**Data for sheets that contain sulfur: layer spacing and band gap**

In the table below, 16 sheets that contain sulfur are listed together with their layer spacing and band gap, which were calculated with LDA using SIESTA.

```
crystal,form,layer spacing (Å),band gap (eV)
ZrSn2S6,2 layers,5.6203,0.65
ZrSnS4,2 layers,5.5921,0.00
NbMoS4,2 layers,5.8780,0.00
Nb2CS2,3 layers,8.4068,0.00
Sn2SeS,2 layers,5.6405,0.64
ZrSeS2,2 layers,9.0697,0.22
GaInS2,4 layers,7.7417,0.89
ZrHf2S6,2 layers,5.6353,0.83
TiS2,5 layers,5.4526,0.00
MoS2,5 layers,5.9698,0.76
Sn3Se5S,2 layers,5.7703,0.64
NbS2,"parallel, S over S",6.2680,0.00
ReMo2SeS5,2 layers,6.0470,0.00
VS2,2 layers,5.4986,0.00
VSeS,2 layers,5.8922,0.00
ReMoS4,2 layers,5.9346,0.00
```

Of the crystals listed, ZrSeS2 has the largest layer spacing, at 9.0697 Å, and TiS2 the smallest, at 5.4526 Å. The values of the band gap and of the layer spacing show no evident relation to each other in this table.